**Calculated distance to the site's neighbours and change in volume per atom for zinc-doped crystals that contain selenium**

Below you'll find distance to the site's neighbours and change in volume per atom for 12 zinc-doped crystals that contain selenium. These are calculated values. I used UPET with PET-OMat-S.

| crystal | crystal structure | defect | mean distance to neighbours (Å) | change in volume (%) |
|---|---|---|---|---|
| GaInSe3 | R32 | Zn-doped, cell of 30 atoms | 2.709 | -0.103 |
| Cd2HgTe2Se | P3m1 | Zn-doped, cell of 24 atoms | 2.647 | -1.798 |
| Hg4Te3Se | P-43m | Zn-doped, cell of 32 atoms | 2.664 | -1.420 |
| MgCdSe2 | P3m1 | Zn-doped, cell of 36 atoms | 2.507 | -1.319 |
| Ga4CdAs4Se | R3m | Zn-doped, cell of 30 atoms | 2.485 | -0.316 |
| Cd3Hg2SeS4 | I-4m2 | Zn-doped, cell of 30 atoms | 2.390 | -1.691 |
| InCuSe2 | I-42d | Zn-doped, cell of 32 atoms | 2.502 | -1.784 |
| CuPSe | Pnma | Zn-doped, cell of 24 atoms | 2.458 | 1.497 |
| Cd2SeS | P3m1 | Zn-doped, cell of 36 atoms | 2.453 | -1.314 |
| CdHg4TeSe4 | Imm2 | Zn-doped, cell of 30 atoms | 2.520 | -1.744 |
| Ga2Ag2TeSe3 | Fmm2 | Zn-doped, cell of 32 atoms | 2.543 | -0.536 |
| GaCuSe2 | P3m1 | Zn-doped, cell of 36 atoms | 2.519 | -0.613 |

There is no clear trend between change in volume per atom and distance to the site's neighbours in these crystals.